This section treats 19 crystals that contain magnesium. The table gives their formation energy and mean nearest-neighbour distance, each computed with PET-OMat-S in UPET.

<table>
<tr><th>crystal</th><th>structure</th><th>formation energy (eV/atom)</th><th>mean nearest-neighbour distance (Å)</th></tr>
<tr><td>MgHg2N2</td><td>I4/mcm</td><td>1.1749</td><td>2.319</td></tr>
<tr><td>MgGePb2N4</td><td>Aem2</td><td>0.1731</td><td>2.030</td></tr>
<tr><td>Mg14AlGa</td><td>Amm2</td><td>-0.0062</td><td>3.097</td></tr>
<tr><td>Mg2CdPb</td><td>F-43m</td><td>-0.0106</td><td>3.198</td></tr>
<tr><td>MgSnSb2</td><td>Ima2</td><td>-0.0423</td><td>2.988</td></tr>
<tr><td>LiMg</td><td>CsCl type</td><td>-0.0635</td><td>2.964</td></tr>
<tr><td>Mg3Cd3P4</td><td>P-42m</td><td>-0.1812</td><td>2.637</td></tr>
<tr><td>Mg3Zn3As4</td><td>P-42m</td><td>-0.2007</td><td>2.614</td></tr>
<tr><td>MgHg3Te4</td><td>P-43m</td><td>-0.3303</td><td>2.850</td></tr>
<tr><td>Mg3SbAs</td><td>Cmme</td><td>-0.3478</td><td>2.723</td></tr>
<tr><td>BaMgTa2N4</td><td>I-4m2</td><td>-0.3838</td><td>2.158</td></tr>
<tr><td>MgPd3</td><td>Cu3Au type</td><td>-0.4825</td><td>2.806</td></tr>
<tr><td>SrEuMg4Sb4</td><td>P2/m</td><td>-0.7432</td><td>2.983</td></tr>
<tr><td>MgZnSe2</td><td>R-3m</td><td>-0.7965</td><td>2.710</td></tr>
<tr><td>MgPbS2</td><td>P3m1</td><td>-0.8527</td><td>2.569</td></tr>
<tr><td>MgZn3SeS3</td><td>R3m</td><td>-0.9296</td><td>2.388</td></tr>
<tr><td>BaMg2P2</td><td>P-3m1</td><td>-0.9417</td><td>2.767</td></tr>
<tr><td>MgZnSeS</td><td>Pmm2</td><td>-1.0299</td><td>2.437</td></tr>
<tr><td>Mg3Se2S</td><td>Cmc2_1</td><td>-1.3105</td><td>2.511</td></tr>
</table>

Across the table, the formation energy and the mean nearest-neighbour distance vary without a recognizable pattern. MgHg2N2 shows the highest formation energy in the table (1.1749 eV/atom), while Mg3Se2S shows the lowest (-1.3105 eV/atom).

Whether every crystal considered here can be made lies beyond what such calculations show. A few exist only on paper.